Calculations with AM05 in Quantum ESPRESSO gave the bulk modulus, longitudinal speed of sound, Poisson's ratio and transverse speed of sound of the 9 crystals that contain oxygen listed here.

```
crystal    structure  bulk modulus (GPa)  longitudinal speed of sound (km/s)  Poisson's ratio  transverse speed of sound (km/s)
BaGeO3          Amm2               66.91                                 4.3            0.286                              2.35
CdO      zinc blende              100.05                                 4.4            0.418                              1.64
CdO        rock salt              139.46                                 5.0            0.350                              2.39
LuYO3           P3m1              153.50                                 5.1            0.363                              2.38
HfO2        fluorite              261.60                                 6.2            0.305                              3.27
WO3           P4/nmm              170.04                                 6.6            0.263                              3.74
WO3        ReO3 type              244.75                                 7.8            0.273                              4.34
ZrO2        fluorite              250.53                                 8.0            0.307                              4.20
TiCO4          F-43m              138.20                                 9.4            0.382                              4.11
```

The crystals with the higher bulk modulus generally also had the higher transverse speed of sound. An exception was LuYO3: its bulk modulus of 153.50 GPa was higher than the 138.20 GPa of TiCO4, yet its transverse speed of sound, 2.38 km/s, was lower than that of TiCO4, 4.11 km/s.

The bulk modulus was almost equal for CdO (rock salt) (139.46 GPa) and TiCO4 (138.20 GPa), whereas the transverse speed of sound was distinctly different (2.39 km/s and 4.11 km/s). HfO2 showed the highest bulk modulus in the table (261.60 GPa), while the lowest bulk modulus, 66.91 GPa, was found for BaGeO3.